Crystals that contain lithium: minimum direct gaps

The 8 crystals that contain lithium in the table are listed with their minimum direct gaps. These were obtained from calculations with PBEsol in CP2K. Before these calculations, the structures were relaxed with PBE. The mean atomic mass requires no calculation beyond the formula.

| crystal | structure | mean atomic mass (u) | minimum direct gap (eV) |
|---|---|---|---|
| LiC | Immm | 9.5 | 3.55 |
| Li8TiO6 | R-3 | 13.3 | 3.47 |
| Li3SnC2 | Imm2 | 27.3 | 0.78 |
| LiCuHBr | R3m | 37.8 | 1.87 |
| NaLiTaNbO6 | R3 | 40.0 | 3.18 |
| Li2NbBiO6 | R-3 | 41.2 | 1.56 |
| LiZrCuS3 | Cmcm | 43.0 | 0.44 |
| LiAu7O4 | C2/m | 120.8 | 0.26 |

In most cases, a crystal whose mean atomic mass is higher has a smaller minimum direct gap. An exception: NaLiTaNbO6, with a higher mean atomic mass than Li3SnC2 (40.0 u against 27.3 u), has a minimum direct gap of 3.18 eV, which is larger than the 0.78 eV of Li3SnC2. The minimum direct gap ranges from 0.26 eV for LiAu7O4 to 3.55 eV for LiC.